Calculated surface energy, ionisation energy, mean nearest-neighbour distance and band gap of films that contain chlorine

The surface energy, ionisation energy, mean nearest-neighbour distance and band gap of 15 films that contain chlorine were calculated with PBEsol by means of VASP 6.6.1. The values are reported in the table below.

| crystal | crystal structure | film | surface energy (J/m²) | ionisation energy (eV) | mean nearest-neighbour distance (Å) | band gap (eV) |
|---|---|---|---|---|---|---|
| NaClO4(001) | Cmcm | 10.7 Å | 0.105 | 7.60 | 1.6084 | 5.52 |
| SrCl2(010) | Pnnm | 6.6 Å | 0.263 | 7.54 | 2.7972 | 5.15 |
| CsMgCl3(10-10) | P6_3/mmc | 6.2 Å | 0.108 | 6.22 | 2.6732 | 5.13 |
| KCl(001) | rock salt | 9.4 Å | 0.131 | 6.23 | 3.1074 | 4.99 |
| Li5BrCl4(010) | Immm | 7.7 Å | 0.167 | 6.13 | 2.5025 | 4.84 |
| RbCl(001) | rock salt | 6.5 Å | 0.114 | 6.04 | 3.2211 | 4.81 |
| K3Na2Cl5(100) | Immm | 6.2 Å | 0.309 | 5.70 | 2.8643 | 4.00 |
| Cs2SnCl6(110) | Fm-3m | 3.7 Å | 0.116 | 7.01 | 2.6694 | 3.14 |
| Cs2SnBrCl5(100) | I4mm | 7.4 Å | 0.091 | 7.01 | 2.7043 | 2.61 |
| LiAgCl2(11-20) | R-3m | 7.4 Å | 0.302 | 5.86 | 2.4313 | 2.54 |
| Mg2PCl(11-20) | P-6m2 | 13.4 Å | 0.318 | 4.97 | 2.5396 | 1.43 |
| Cu2BrCl(010) | Pmc2_1 | 6.6 Å | 0.017 | 5.06 | 2.2726 | 1.35 |
| Ag5Br2Cl3(100) | Immm | 7.8 Å | 0.348 | 5.64 | 2.6150 | 0.97 |
| RbBa2PCl2(11-20) | P-6m2 | 8.9 Å | 0.419 | 2.77 | 3.0642 | 0.94 |
| Ag2BrCl(11-20) | R-3m | 5.9 Å | 0.397 | 5.45 | 2.7020 | 0.60 |

The largest band gap in the table is found for NaClO4(001) (5.52 eV), and the smallest band gap for Ag2BrCl(11-20) (0.60 eV). In general, a larger band gap is accompanied by a higher ionisation energy, although the relation is not strict. The tendency does not hold for Li5BrCl4(010) and Cs2SnBrCl5(100). Here Li5BrCl4(010) has the larger band gap (4.84 eV, against 2.61 eV for Cs2SnBrCl5(100)), but its ionisation energy, 6.13 eV, is lower than the 7.01 eV found for Cs2SnBrCl5(100). The mean band gap is 1.37 eV among the 3 crystals that contain silver and 3.66 eV among the remaining ones.